### Change in volume per atom and distance to the site's neighbours for a set of silicon-doped crystals

This table lists 13 silicon-doped crystals with their change in volume per atom and distance to the site's neighbours. All values were calculated with HISS in the unnamed plane-wave code.

| crystal | crystal structure | defect | change in volume (%) | mean distance to neighbours (Å) |
|---|---|---|---|---|
| ZnSnAs2 | I-42d | Si-doped, cell of 32 atoms | -1.94 | 2.386 |
| Zn2Sn2Sb3As | C2 | Si-doped, cell of 32 atoms | -1.71 | 2.554 |
| Sc6In2O | Fm-3m | Si-doped, cell of 36 atoms | -1.56 | 3.041 |
| Pd | fcc | Si-doped, cell of 27 atoms | -0.91 | 2.694 |
| BaMgAgGe2 | I-4m2 | Si-doped, cell of 25 atoms | -0.47 | 2.668 |
| ZnGeAs2 | I-42d | Si-doped, cell of 40 atoms | -0.46 | 2.359 |
| AlCuPt2 | P4/mmm | Si-doped, cell of 32 atoms | -0.26 | 2.673 |
| InAs | rock salt | Si-doped, cell of 32 atoms | 0.08 | 2.839 |
| In7As4P3 | R3 | Si-doped, cell of 28 atoms | 0.65 | 2.555 |
| Bi2SeO2 | I4/mmm | Si-doped, cell of 25 atoms | 0.99 | 3.536 |
| Y2O3 | Ia-3 | Si-doped, cell of 40 atoms | 2.29 | 2.502 |
| Mo2C | P-31m | Si-doped, cell of 27 atoms | 3.44 | 2.412 |
| RuO2 | P4_2/mnm | Si-doped, cell of 24 atoms | 5.39 | 2.195 |

Of all entries, Si-doped Bi2SeO2 has the largest distance to the site's neighbours (3.536 Å) and Si-doped RuO2 the smallest (2.195 Å). Between change in volume per atom and distance to the site's neighbours there is no evident trend across the listed crystals.